### Properties of crystals of three elements: elastic constant C12 and elastic constant C11

Listed here are elastic constant C12 and elastic constant C11 for 19 crystals of three elements. The values were obtained from calculations with PBE in CP2K.

| crystal | structure | C12 (GPa) | C11 (GPa) |
|---|---|---|---|
| WSiC2 | P6_3mc | 139 | 407 |
| SrHfO3 | cubic perovskite | 76 | 330 |
| ZrCoP | half-Heusler | 106 | 290 |
| NbRuSb | half-Heusler | 121 | 258 |
| LuYO3 | P3m1 | 144 | 252 |
| SnPbO3 | cubic perovskite | 79 | 238 |
| HfNiPb | half-Heusler | 70 | 225 |
| In2CdO4 | spinel | 105 | 161 |
| LuPtBi | half-Heusler | 68 | 148 |
| YAgS2 | R-3m | 52 | 124 |
| YInCu2 | Heusler | 66 | 122 |
| AlSbP2 | R3m | 34 | 96 |
| ZnCdSe2 | R3m | 35 | 77 |
| BaCd2Sb2 | P-3m1 | 22 | 66 |
| GePb2C | P-4m2 | 51 | 60 |
| CdHg2Te3 | P3m1 | 26 | 55 |
| ScPO4 | I-4 | -10 | 32 |
| LiYTe2 | R3m | 18 | 28 |
| Rb2SnBr6 | Fm-3m | 7 | 14 |

Where the elastic constant C12 is higher, the elastic constant C11 is usually higher too. Not all crystals follow this pattern. For LuYO3, the elastic constant C12 is 144 GPa and thus higher than the 76 GPa of SrHfO3, while the elastic constant C11 of LuYO3 (252 GPa) is lower than that of SrHfO3 (330 GPa).